## Films that contain yttrium: electron affinity and minimum direct gap

Calculated electron affinity and minimum direct gap of 8 films that contain yttrium. Method PBE, program CP2K. The structures used had been relaxed with PBEsol.

| crystal | crystal structure | film | electron affinity (eV) | minimum direct gap (eV) |
|---|---|---|---|---|
| RbYCdAs2(010) | Cmc2_1 | 22.5 Å | 3.05 | 0.40 |
| YAgTe2(100) | P-42_1m | 17.3 Å | 4.50 | 0.68 |
| YSc2InN4(100) | I-4m2 | 11.6 Å | 2.71 | 1.01 |
| Y2Si3N4O3(100) | P-42_1m | 7.6 Å | 3.04 | 1.43 |
| YAlN2(11-20) | P3m1 | 8.6 Å | 1.90 | 1.91 |
| Y2TeO6(10-11) | R-3 | 4.9 Å | 2.93 | 2.98 |
| LiYO2(010) | P2_1/c | 9.1 Å | 1.57 | 3.04 |
| Y2Si2O7(110) | C2/m | 5.4 Å | 2.32 | 3.81 |

Y2Si2O7(110) tops the table in minimum direct gap with 3.81 eV, and RbYCdAs2(010) comes last with 0.40 eV. Mostly, a crystal with a larger minimum direct gap has a smaller electron affinity. Against the trend, YAgTe2(100) has a larger minimum direct gap than RbYCdAs2(010), 0.68 eV against 0.40 eV, while its electron affinity of 4.50 eV is larger than the 3.05 eV of RbYCdAs2(010).